### Calculated mean nearest-neighbour distance and density of states near the Fermi level for films with (111) faces

GPAW 26.7.0 was used to calculate mean nearest-neighbour distance and density of states near the Fermi level at the PBEsol level for 9 films with (111) faces, and the table reports the values obtained.

\begin{tabular}{lrrrr}
\hline
crystal & crystal structure & film & mean nearest-neighbour distance (Å) & DOS within 0.2 eV of the Fermi level (states/eV per atom) \\
\hline
Ge2Sn(111) & – & 8 Å, Ge at the surface & 2.9516 & 0.37 \\
Ag2Au3(111) & – & 12 Å, Ag at the surface & 2.8783 & 0.30 \\
LuGa3(111) & Cu3Au type & 12.0 Å & 2.8646 & 0.36 \\
Ag(111) & fcc & 9.4 Å & 2.8479 & 0.31 \\
LiCd(111) & Fd-3m & 11.5 Å & 2.7911 & 0.46 \\
AlIn3Pt2(111) & – & 15 Å, Al at the surface & 2.7046 & 0.41 \\
Ru(111) & fcc & 6.5 Å & 2.6033 & 0.95 \\
W2Mo9(111) & – & 10 Å, W at the surface & 2.5661 & 0.69 \\
TaCo3(111) & Cu3Au type & 6.2 Å & 2.4949 & 1.77 \\
\hline
\end{tabular}

On the whole, density of states near the Fermi level decreases as mean nearest-neighbour distance increases. Entries with a larger mean nearest-neighbour distance mostly show a lower density of states near the Fermi level. Ge2Sn(111) and Ag(111) deviate from this tendency. Ge2Sn(111) has the larger mean nearest-neighbour distance of the two (2.9516 Å against 2.8479 Å), yet its density of states near the Fermi level is higher than that of Ag(111) (0.37 states/eV per atom against 0.31 states/eV per atom).